**Table of maximum atomic spin moment, mean nearest-neighbour distance and degree of spin polarisation near the Fermi level for crystals that contain nitrogen**

This table holds calculated values, not measured ones: the maximum atomic spin moment, mean nearest-neighbour distance and degree of spin polarisation near the Fermi level of 6 crystals that contain nitrogen, obtained with PBE in VASP. The mean atomic mass is not a result of the calculations. It follows from the formula.

```
crystal           max. spin moment of an atom (μB)  mean atomic mass (u)  mean nearest-neighbour distance (Å)  degree of spin polarisation (%)
TiTa2CrN4 (P3m1)                              1.96                  64.7                               1.9509                              4.7
Co4N (Pm-3m)                                  1.93                  49.9                               2.0148                             80.8
Fe3N (P6_322)                                 2.08                  45.4                               1.9037                             47.0
Ti4Cr2CN (P-3m1)                              2.24                  40.2                               2.2585                              2.1
TiCrCN (P4/mmm)                               2.20                  31.5                               2.0797                             53.7
Ti2CrCN2 (P3m1)                               2.08                  31.3                               2.0760                              5.0
```

On the whole, the maximum atomic spin moment is larger where the mean nearest-neighbour distance is larger, though not in every case. The tendency does not hold for Co4N and Fe3N. The mean nearest-neighbour distance of Co4N is 2.0148 Å and that of Fe3N is 1.9037 Å, but the maximum atomic spin moment of Co4N, 1.93 μB, is smaller than the 2.08 μB of Fe3N. The mean nearest-neighbour distance ranges from 1.9037 Å for Fe3N to 2.2585 Å for Ti4Cr2CN.